Calculated maximum zone-centre phonon frequency without LO shift, formation energy, Debye temperature and Poisson's ratio for crystals of space group P3m1

Listed here are the maximum zone-centre phonon frequency without LO shift, formation energy, Debye temperature and Poisson's ratio of 17 crystals of space group P3m1. All values were obtained from PET-OMAD-S calculations run in UPET 0.3.1.

```
crystal     max. phonon at Γ, no LO shift (cm⁻¹)  formation energy (eV/atom)  elastic Debye temperature (K)  Poisson's ratio
Ti2MoCN2                                     675                     -1.2156                          717.6           0.2765
Mg3CdTeS3                                    362                     -1.0411                          241.2           0.3632
Al3Ga2BSb6                                   517                      0.0587                          267.3           0.2713
Ga6As5P                                      351                     -0.3216                          320.6           0.2574
GeSnPb4                                      180                      0.2569                          115.8           0.3585
WMoSi2C4                                     791                      0.1906                          522.0           0.3310
Zn6Cd2SeS7                                   338                     -0.7411                          293.9           0.3272
SnPbSeS                                      197                     -0.4384                          187.1           0.2344
TaVWC3                                       691                     -0.3342                          541.0           0.2911
Al2BAs3                                      619                     -0.0991                          400.7           0.2680
Si5C                                         727                      0.2369                          620.0           0.2642
MgCd3TeSe3                                   299                     -0.6323                          177.5           0.3656
AlGaBN3                                     1079                     -0.8408                          741.3           0.3076
Hg2SeS                                       242                     -0.1879                          147.6           0.3825
MgZnCdTe3                                    262                     -0.5194                          178.9           0.3364
Zn3TeS2                                      330                     -0.6208                          292.0           0.2976
AlGa2Sb2As                                   351                     -0.1791                          264.5           0.2724
```

Maximum zone-centre phonon frequency without LO shift and Debye temperature follow each other loosely: the crystals with a higher maximum zone-centre phonon frequency without LO shift are mostly those with a higher Debye temperature. An exception is found for Mg3CdTeS3 and Zn6Cd2SeS7: Mg3CdTeS3 has the higher maximum zone-centre phonon frequency without LO shift of the two (362 cm⁻¹ against 338 cm⁻¹), yet its Debye temperature is lower (241.2 K against 293.9 K). The 4 crystals that contain carbon have a mean Debye temperature of 600.1 K. For the remaining crystals it is 279.1 K.